**Crystals of three elements: volume per atom and net spin moment per atom**

The following table gives volume per atom and net spin moment per atom for 18 crystals of three elements, as calculated by VASP at the PBE+U level.

| crystal | volume per atom (Å³) | net moment per atom (μB) |
|---|---|---|
| Eu4MgRh (F-43m) | 33.92 | 4.84 |
| EuSc2Se4 (Pnma) | 24.90 | 1.00 |
| GdRuSn4 (I4/mcm) | 24.64 | 0.00 |
| Gd3GaRu2 (Fd-3m) | 21.66 | 3.66 |
| Gd2GaCu2 (Cmce) | 20.60 | 3.02 |
| Eu2AlSi6 (C2/m) | 20.50 | 0.00 |
| GdMn6Sn6 (P6/mmm) | 17.88 | 0.45 |
| EuCu5Sn (P6_3/mmc) | 16.61 | 0.00 |
| Gd3Ga2Ni6 (Im-3m) | 16.32 | 2.02 |
| CoAs3O9 (Cc) | 16.03 | 0.00 |
| K2CrF5 (C2/m) | 15.88 | 0.00 |
| Na3VO4 (Pmn2_1) | 15.50 | 0.00 |
| Na3VF8 (Cmcm) | 15.30 | 0.00 |
| MnSbO4 (C222_1) | 13.02 | 0.67 |
| K4V5O12 (P-3m1) | 12.50 | 0.24 |
| Na2V4O9 (C2/m) | 12.42 | 0.27 |
| Ca4Mn3O10 (I4/mmm) | 11.31 | 0.18 |
| SrMn7O12 (Im-3) | 10.69 | 1.35 |

The 3 crystals that contain gallium have a mean net spin moment per atom of 2.90 μB. For the others, the mean is 0.60 μB. No clear dependence of volume per atom on net spin moment per atom is apparent in these data.